Results for density and volume per atom of crystals with the fluorite structure

The density and volume per atom of 11 crystals with the fluorite structure have been calculated with PBEsol, using the unnamed plane-wave code. The results are collected in the following table. The mean atomic mass in the table is not a result of the calculations but follows from the formula.

| crystal | density (g/cm³) | volume per atom (Å³) | mean atomic mass (u) |
|---|---|---|---|
| ZrS2 | 4.35 | 19.8 | 51.8 |
| PtSb2 | 10.36 | 23.4 | 146.2 |
| CeO2 | 7.27 | 13.1 | 57.4 |
| LiO2 | 2.74 | 7.9 | 13.0 |
| NiSi2 | 4.87 | 13.1 | 38.3 |
| VH2 | 4.85 | 6.0 | 17.7 |
| CuO2 | 5.90 | 9.0 | 31.8 |
| PbO2 | 10.48 | 12.6 | 79.7 |
| LuH2 | 9.64 | 10.2 | 59.0 |
| MoS2 | 5.33 | 16.6 | 53.4 |
| YSe2 | 5.32 | 25.7 | 82.3 |

The volume per atom ranges from 6.0 Å³ for VH2 to 25.7 Å³ for YSe2. Where the volume per atom is larger, the mean atomic mass is mostly higher too. This tendency is not followed by ZrS2 and PbO2. Although ZrS2 has the larger volume per atom (19.8 Å³, compared with 12.6 Å³ for PbO2), its mean atomic mass of 51.8 u is lower than the 79.7 u of PbO2. NiSi2 and LuH2 also depart from the tendency. Although a larger volume per atom is obtained for NiSi2 (13.1 Å³, compared with 10.2 Å³ for LuH2), its mean atomic mass of 38.3 u is lower than the 59.0 u found for LuH2.